## Table of density and mean nearest-neighbour distance for crystals that contain nitrogen

Listed here are 11 crystals that contain nitrogen with their density and mean nearest-neighbour distance. These are calculated values, obtained with MACE-MPA-0 in MACE, not measurements. The mean atomic mass is not a result of the calculations. It follows directly from the chemical formula.

<table>
<tr><th>crystal</th><th>density (g/cm³)</th><th>mean nearest-neighbour distance (Å)</th><th>mean atomic mass (u)</th></tr>
<tr><td>Ta2NbN3 (Pmc2_1)</td><td>12.10</td><td>2.06</td><td>83</td></tr>
<tr><td>Ta2Nb2CN3 (P3m1)</td><td>11.39</td><td>2.20</td><td>75</td></tr>
<tr><td>HfTiCr2N2 (Pm)</td><td>8.54</td><td>2.01</td><td>60</td></tr>
<tr><td>ScGaIn2N4 (I-4m2)</td><td>6.97</td><td>2.19</td><td>50</td></tr>
<tr><td>LaTiSe2N (I2_12_12_1)</td><td>5.91</td><td>2.40</td><td>72</td></tr>
<tr><td>Ti3VN4 (Pm-3m)</td><td>5.62</td><td>2.10</td><td>31</td></tr>
<tr><td>Sc3InN4 (Pmmm)</td><td>5.37</td><td>2.26</td><td>38</td></tr>
<tr><td>InAlN2 (P3m1)</td><td>5.36</td><td>1.96</td><td>42</td></tr>
<tr><td>Sc5InN6 (P-3m1)</td><td>4.98</td><td>2.26</td><td>35</td></tr>
<tr><td>AlB3As2N2 (P3m1)</td><td>4.31</td><td>1.76</td><td>30</td></tr>
<tr><td>LiPN2 (I-42d)</td><td>2.87</td><td>1.77</td><td>16</td></tr>
</table>

As a rule, crystals with a higher density also have a higher mean atomic mass, though the tendency is not strict. Compare Ti3VN4 with InAlN2: the density of Ti3VN4 is higher (5.62 g/cm³ against 5.36 g/cm³), while its mean atomic mass is lower (31 u against 42 u). This runs against the tendency. The lower density of InAlN2 compared with Ti3VN4, despite its heavier atoms, comes from the space each atom occupies: 13.2 Å³ for InAlN2, against 9.3 Å³ for Ti3VN4. The highest density in the table belongs to Ta2NbN3 (12.10 g/cm³). The lowest density belongs to LiPN2 (2.87 g/cm³).